### Crystals that contain oxygen compared by density and maximum zone-centre phonon frequency without LO shift

Below are 10 crystals that contain oxygen with their density and maximum zone-centre phonon frequency without LO shift, all computed at the MACE-MPA-0+D3(BJ) level using MACE 0.3.16.

```
crystal,structure,density (g/cm³),"max. phonon at Γ, no LO shift (cm⁻¹)"
ZnSn7O8,I4mm,6.0,457.40
Zn3Hg3Te5O,P3m1,6.9,461.15
Lu4S5O,Cm,7.3,527.64
ZnSnO2,Imma,5.2,529.87
GaInO3,P6_3/mmc,6.5,632.29
Sc2O3,C2/m,3.8,642.01
Ba2ZrTiO6,P4/mmm,6.1,718.22
Ba2Sc3GaO8,P3,4.0,863.25
Si2GeSnO8,P3m1,2.5,1133.69
TiSi2CO8,P3,2.3,1167.08
```

As the density rises, the maximum zone-centre phonon frequency without LO shift mostly drops, though not in every case. Lu4S5O runs against this trend: its density is higher than that of ZnSn7O8 (7.3 g/cm³ against 6.0 g/cm³), yet its maximum zone-centre phonon frequency without LO shift, at 527.64 cm⁻¹, is higher than the 457.40 cm⁻¹ of ZnSn7O8. Another exception is Ba2ZrTiO6. Compared with ZnSnO2, it has a higher density, 6.1 g/cm³ against 5.2 g/cm³, yet a maximum zone-centre phonon frequency without LO shift that is higher, 718.22 cm⁻¹ against 529.87 cm⁻¹. In this set, the density is highest for Lu4S5O (7.3 g/cm³) and lowest for TiSi2CO8 (2.3 g/cm³).